# Mean nearest-neighbour distance and density of crystals of space group Cm

This brief covers 18 crystals of space group Cm. Their mean nearest-neighbour distance and density were calculated with MACE-MPA-0, run in MACE. Mean atomic masses are taken from the formulae, not from the calculations.

| crystal | mean nearest-neighbour distance (Å) | density (g/cm³) | mean atomic mass (u) |
|---|---|---|---|
| AlInB4N6 | 1.64 | 4.6 | 22.4 |
| HfSi2Ge4SnO16 | 1.88 | 6.3 | 37.5 |
| GaAl3N4 | 1.91 | 3.9 | 25.8 |
| Al2GaN3 | 1.91 | 4.2 | 27.6 |
| CrMoCN | 1.96 | 7.7 | 43.5 |
| ScAlGa2In2N6 | 1.99 | 5.5 | 43.8 |
| GaInN2 | 2.02 | 6.4 | 53.1 |
| AlIn3N4 | 2.04 | 6.1 | 53.4 |
| ScAlGa2N4 | 2.06 | 5.6 | 33.4 |
| Al3GaB2As6 | 2.26 | 4.2 | 51.8 |
| Cu2HgPbSeS3 | 2.40 | 6.2 | 88.8 |
| Si2Ge2Sn | 2.45 | 4.4 | 64.0 |
| Al5CoCu | 2.52 | 4.3 | 36.8 |
| AlGaIn2As4 | 2.53 | 4.9 | 78.3 |
| AlIn2BSb4 | 2.54 | 5.2 | 94.3 |
| WMo2Si5Ge | 2.60 | 7.9 | 65.4 |
| IrRu4 | 2.66 | 14.2 | 119.3 |
| Bi3Sb | 3.04 | 8.7 | 187.2 |

As a tendency, a larger mean nearest-neighbour distance goes with a higher mean atomic mass. For Al5CoCu and GaInN2 the order is different: Al5CoCu has the larger mean nearest-neighbour distance (2.52 Å versus 2.02 Å), while its mean atomic mass (36.8 u) is lower than that of GaInN2 (53.1 u).